Results for crystals of space group R3m: band gaps

Using CP2K 2026.2 at the PBE level, we calculated the band gaps of 8 crystals of space group R3m. The results are tabulated below. The mean atomic mass column is taken from the formula rather than from the calculations.

| crystal | mean atomic mass (u) | band gap (eV) |
|---|---|---|
| KBS2 | 29 | 0.24 |
| ScZnGaO4 | 35 | 2.25 |
| HfTi3P3C | 53 | 0.00 |
| B2SbAs | 55 | 0.79 |
| CrAgS2 | 56 | 0.83 |
| SrHfO2F2 | 56 | 4.71 |
| CoAgSi2As2 | 62 | 0.00 |
| CdSnSeS | 86 | 0.17 |

There is no obvious connection between the mean atomic mass and the band gap of these crystals.